# Calculated Grüneisen parameter, Young's modulus and formation energy for crystals of space group Immm

For 9 crystals of space group Immm, the table gives the Grüneisen parameter, Young's modulus and formation energy as calculated with PET-OMAD-S in UPET 0.3.1. The column of mean atomic mass needs no calculation. We read it off the formula.

```
crystal   mean atomic mass (u)  Grüneisen parameter at 300 K  Young's modulus (GPa)  formation energy (eV/atom)
NbPt2                    161.0                         2.682                 275.57                      -0.728
TiTa2C3                   74.3                         1.827                 414.70                      -0.836
Al8Ru3Os                  59.1                         1.697                 273.72                      -0.620
Al8RuOs3                  74.0                         1.686                 285.19                      -0.546
Li9Bi2Sb                  50.2                         1.630                  49.38                      -0.598
ZrHf2C3                   80.7                         1.522                 371.13                      -0.983
Ca5Se4S                   54.8                         1.491                  83.12                      -2.081
Ba5Se4S                  103.5                         1.470                  53.69                      -2.043
Rb6Te2Se                  94.1                         1.451                  16.82                      -1.003
```

The Young's modulus and the Grüneisen parameter mostly go up together in this table. Compare ZrHf2C3 and Al8Ru3Os. The Young's modulus of ZrHf2C3 is higher, 371.13 GPa against 273.72 GPa, but its Grüneisen parameter is smaller: 1.522 against 1.697. We find a further counterexample in Ca5Se4S and Li9Bi2Sb. The Young's modulus of Ca5Se4S is higher (83.12 GPa compared with 49.38 GPa), but the Grüneisen parameter of Ca5Se4S is smaller than that of Li9Bi2Sb, at 1.491 against 1.630.